Computed distance to the site's neighbours and change in volume per atom for point defects in crystals that contain silicon

Computed with PBEsol (unnamed code): distance to the site's neighbours and change in volume per atom for 11 point defects in crystals that contain silicon.

```
crystal    crystal structure                                              defect  mean distance to neighbours (Å)  change in volume (%)
Si5Sn3                  Amm2                          In-doped, cell of 32 atoms                            2.637                 -0.44
Si3SnC4                 P3m1  8.33% In, −1.5% biaxial strain in the (0001) plane                            2.118                  1.42
SiGe             zinc blende                          Bi-doped, cell of 32 atoms                            2.654                  1.87
Si3Ge3N8                 P-6                                            16.7% Al                            1.844                  0.33
ZnAg2SiS4                 Pc                          In-doped, cell of 32 atoms                            2.625                  2.08
Si2Ge3Sn                P3m1                          Al-doped, cell of 48 atoms                            2.444                 -1.17
CaSi2                   R-3m  3.12% Sb, −1.2% biaxial strain in the (0001) plane                            2.586                  0.52
ZrSiS                 P4/nmm                                            12.5% Ga                            2.665                  0.48
Fe2SiGe                P-6m2                          As-doped, cell of 36 atoms                            2.378                  0.41
TiSi2                   Fddd                          As-doped, cell of 36 atoms                            2.682                  0.40
CoAuSi2               Pmn2_1                                              25% Cu                            2.529                 -3.17
```

Sorting by the change in volume per atom does not sort the distance to the site's neighbours in any clear way. As-doped TiSi2 has the largest distance to the site's neighbours (2.682 Å), Si3Ge3N8 with 16.7% Al the smallest (1.844 Å).